The following table gives calculated minimum direct gap, electron affinity and ionisation energy for 9 films that contain indium. The calculations used vdW-DF-cx and were carried out with SIESTA 5.4.2. All calculations start from structures previously relaxed with PBE.

```
crystal          crystal structure                     film  minimum direct gap (eV)  electron affinity (eV)  ionisation energy (eV)
Ga2InAs3(11-20)               P3m1                    8.3 Å                     1.06                   3.907                    4.96
InCuO2(11-20)                 R-3m                    8.4 Å                     0.22                   4.415                    4.64
In3SbAsP(100)                 Imm2                    8.9 Å                     0.63                   3.996                    4.63
GaInN2(11-20)                  R3m                    6.8 Å                     1.05                   4.474                    5.32
In4SeS5(100)                    C2                    9.7 Å                     0.88                   5.122                    5.95
GaIn3Sb4(010)                   Cm                    4.6 Å                     1.42                   3.670                    4.77
Ga3InN4(10-10)                   –  11 Å, In at the surface                     0.43                   4.295                    4.72
ScAl2InO6(001)              P2_1/c                    5.1 Å                     2.15                   4.382                    6.54
Sc5InN6(010)                  Cmmm                   20.5 Å                     0.34                   3.484                    3.82
```

The ionisation energy and the minimum direct gap broadly increase together: where the ionisation energy is higher, the minimum direct gap is usually larger. The tendency does not hold for In4SeS5(100) and GaIn3Sb4(010). Although the ionisation energy of In4SeS5(100) is higher (5.95 eV compared with 4.77 eV), its minimum direct gap, 0.88 eV, is smaller than that of GaIn3Sb4(010), 1.42 eV. The minimum direct gap ranges from 0.22 eV for InCuO2(11-20) to 2.15 eV for ScAl2InO6(001). A similar ionisation energy does not imply a similar minimum direct gap: GaIn3Sb4(010) (4.77 eV, 1.42 eV) and Ga3InN4(10-10) (4.72 eV, 0.43 eV) are an example.